# Maximum atomic spin moment and work function of films that contain molybdenum

So what's in the table: 15 films that contain molybdenum, with maximum atomic spin moment and work function for each, worked out using PBEsol in GPAW.

| crystal | crystal structure | film | max. spin moment of an atom (μB) | work function (eV) |
|---|---|---|---|---|
| GaMo4S8(001) | F-43m | 9.7 Å | 0.1 | 5.031 |
| Mo3Si3S2O10(100) | – | 10 Å, S at the surface | 0.2 | 5.237 |
| Co5Mo4Si6(110) | – | 9 Å, Mo at the surface | 0.2 | 5.122 |
| Mo3Si3Se2O10(100) | – | 10 Å, Se at the surface | 0.2 | 4.854 |
| Cr3Mo2B10(11-20) | – | 7 Å, Mo at the surface | 0.4 | 5.209 |
| NaMoF6(001) | Fm-3m | 8.3 Å | 0.8 | 5.538 |
| MoO2(100) | rutile | 4.6 Å | 0.9 | 4.464 |
| V2Mo3Si10(100) | – | 8 Å, V at the surface | 1.0 | 4.700 |
| CoPt2Mo(110) | – | 8 Å, Mo at the surface | 1.1 | 5.020 |
| Ni3Mo2Si4(111) | – | 9 Å, Mo at the surface | 1.4 | 4.090 |
| FeCoMoB4(001) | – | 12 Å, Fe at the surface | 1.5 | 4.707 |
| FeMo(010) | Cmme | 8.3 Å | 2.4 | 4.692 |
| FeMo2(11-20) | CdI2 type | 8.7 Å | 2.4 | 4.766 |
| Fe3Co5Mo2(110) | – | 10 Å, Mo at the surface | 2.7 | 4.579 |
| CrMo2Sn6(0001) | – | 7 Å, Mo at the surface | 3.0 | 4.365 |

The largest maximum atomic spin moment in the table belongs to CrMo2Sn6(0001), at 3.0 μB, and the smallest to GaMo4S8(001), at 0.1 μB. Maximum atomic spin moment and work function mostly pull in opposite directions in this table. One exception is FeMo2(11-20) against MoO2(100): FeMo2(11-20) has the larger maximum atomic spin moment (2.4 μB versus 0.9 μB), but its work function is larger, 4.766 eV versus 4.464 eV. Of the crystals listed, 4 contain iron. Their maximum atomic spin moment averages 2.2 μB, against 0.8 μB for the remaining ones.